### A look at distance to the site's neighbours and density of states near the Fermi level in gallium-doped crystals

Each of the 9 gallium-doped crystals in this table comes with its distance to the site's neighbours and density of states near the Fermi level, as calculated with r2SCAN in the unnamed plane-wave code.

| crystal | crystal structure | defect | mean distance to neighbours (Å) | DOS within 0.4 eV of the Fermi level (states/eV per atom) |
|---|---|---|---|---|
| Hf5Si3 | P6_3/mcm | Ga-doped, cell of 32 atoms | 2.9034 | 0.442 |
| PdPt3Si2Ge2 | Pm | Ga-doped, cell of 32 atoms | 2.6746 | 0.241 |
| Sc3InN | Pm-3m | Ga-doped, cell of 35 atoms | 3.1101 | 0.453 |
| Ni2Pt2Si3Ge | P4mm | Ga-doped, −2% biaxial strain in the (001) plane, cell of 32 atoms | 2.6387 | 0.226 |
| Mn5Si3 | P6_3/mcm | Ga-doped, cell of 32 atoms | 2.5879 | 0.424 |
| YB6 | Pm-3m | Ga-doped, cell of 28 atoms | 2.0029 | 0.123 |
| Sr3LaSi8 | R32 | Ga-doped, cell of 24 atoms | 2.4472 | 0.263 |
| Si3Sn | P2_1/m | Ga-doped, cell of 32 atoms | 2.4751 | 0.121 |
| La2MgZn3Al4 | P-4m2 | Ga-doped, cell of 30 atoms | 2.5921 | 0.313 |

Of all the crystals here, Ga-doped Sc3InN has the largest distance to the site's neighbours (3.1101 Å) and Ga-doped YB6 the smallest (2.0029 Å). Here distance to the site's neighbours and density of states near the Fermi level go hand in hand. Where the distance to the site's neighbours is larger, the density of states near the Fermi level is usually higher too. Ga-doped PdPt3Si2Ge2 and Ga-doped Mn5Si3 go against this trend. Ga-doped PdPt3Si2Ge2 has the larger distance to the site's neighbours (2.6746 Å against 2.5879 Å), yet its density of states near the Fermi level is lower, at 0.241 states/eV per atom against 0.424 states/eV per atom. A similar distance to the site's neighbours does not guarantee a similar density of states near the Fermi level. Ga-doped Sr3LaSi8 and Ga-doped Si3Sn are close in distance to the site's neighbours (2.4472 Å and 2.4751 Å) yet differ clearly in density of states near the Fermi level (0.263 states/eV per atom and 0.121 states/eV per atom).